Calculated work function and density of states near the Fermi level for films with (110) faces

Listed here are 17 films with (110) faces, each with its work function and density of states near the Fermi level as calculated in the unnamed code at the r2SCAN level.

| crystal | crystal structure | film | work function (eV) | DOS within 0.2 eV of the Fermi level (states/eV per atom) |
|---|---|---|---|---|
| Pt(110) | fcc | 4.2 Å | 5.321 | 2.33 |
| V(110) | bcc | 8.4 Å | 4.899 | 1.49 |
| Ca(110) | fcc | 11.7 Å | 2.855 | 1.32 |
| MgSc(110) | CsCl type | 12.6 Å | 3.874 | 1.26 |
| La2GaIn(110) | P4/mmm | 8.0 Å | 3.378 | 1.02 |
| ZrOs(110) | CsCl type | 7.0 Å | 4.488 | 0.86 |
| YCu(110) | CsCl type | 9.7 Å | 3.227 | 0.83 |
| Ti2N(110) | rutile | 10.4 Å | 3.603 | 0.72 |
| SrCu2N2(110) | P2/m | 12.5 Å | 2.790 | 0.67 |
| NbO(110) | – | 8 Å, Nb at the surface | 3.245 | 0.65 |
| IrO2(110) | rutile | 6.4 Å | 5.993 | 0.57 |
| TiH2(110) | fluorite | 10.9 Å | 3.111 | 0.50 |
| Zn2Cu2AgAuPt2(110) | – | 9 Å, Au at the surface | 4.986 | 0.36 |
| In3Ag2(110) | – | 13 Å, Ag at the surface | 4.141 | 0.35 |
| InAs(110) | rock salt | 8.0 Å | 4.871 | 0.34 |
| TaC(110) | – | 8 Å, Ta at the surface | 4.180 | 0.27 |
| NbN(110) | zinc blende | 6.7 Å | 4.095 | 0.18 |

Looking at the work function, the values span from 2.790 eV for SrCu2N2(110) to 5.993 eV for IrO2(110). In this table the work function and the density of states near the Fermi level show no clear relation to each other. V(110) and Zn2Cu2AgAuPt2(110) have nearly the same work function, 4.899 eV and 4.986 eV, yet their density of states near the Fermi level differs clearly, at 1.49 states/eV per atom and 0.36 states/eV per atom.